## Calculated outward shift of the neighbours, maximum shift of a host atom and defect formation energy of point defects in crystals that contain nitrogen

This page gathers outward shift of the neighbours, maximum shift of a host atom and defect formation energy for 14 point defects in crystals that contain nitrogen. None of these numbers are measured. They come from PBE calculations run in the unnamed code.

| crystal | crystal structure | defect | mean outward shift of neighbours (Å) | max. shift of a host atom (Å) | defect formation energy (eV) |
|---|---|---|---|---|---|
| Al3Ga5N8 | P3m1 | Al-on-Ga antisite (site 5 of 5), cell of 48 atoms | −0.1 | 0.062 | −1.9 |
| Y2Sc2InN5 | C2/m | Sc-on-Y antisite, cell of 30 atoms | −0.1 | 0.079 | −0.3 |
| ZrTiN2O | Cc | Ti-on-Zr antisite, cell of 30 atoms | −0.1 | 0.148 | 1.0 |
| In5As4N | R3m | As vacancy (site 4 of 4), cell of 29 atoms | −0.2 | 0.417 | 1.9 |
| AlGa2As2N | Pm | Al vacancy (next to 4 As), cell of 23 atoms | −0.3 | 0.533 | 2.3 |
| Ti5SnN6 | C2/m | Ti vacancy (site 3 of 3), cell of 23 atoms | 0.1 | 0.179 | 2.3 |
| Zr4CN3 | Pmmm | N vacancy (site 1 of 2), cell of 31 atoms | 0.1 | 0.091 | 2.9 |
| Zr2Hf2N3 | R3m | Zr vacancy (3-fold site), −0.8% biaxial strain in the (0001) plane, cell of 27 atoms | 0.1 | 0.111 | 3.1 |
| Ti2Mo2CN | I-4m2 | Ti vacancy, cell of 29 atoms | 0.0 | 0.106 | 3.2 |
| AlGa2N3 | Cm | N vacancy (site 3 of 6), cell of 35 atoms | −0.1 | 0.086 | 3.5 |
| ScAl3Ga2N6 | C2/m | Ga vacancy, cell of 35 atoms | 0.1 | 0.120 | 4.4 |
| Sc5InN6 | P2/m | In-on-Sc antisite (site 2 of 3), cell of 24 atoms | 0.1 | 0.069 | 4.8 |
| Hf2Ti4C3N3 | C2 | Ti vacancy (site 1 of 2), cell of 35 atoms | 0.1 | 0.152 | 5.2 |
| Y2AlGa2InN6 | P1 | Y vacancy (site 1 of 2), cell of 35 atoms | 0.2 | 0.300 | 8.5 |

Sorting by defect formation energy does not bring any clear order into maximum shift of a host atom for this set.

The defects are neutral, and their energies are for atoms exchanged with the pure elements.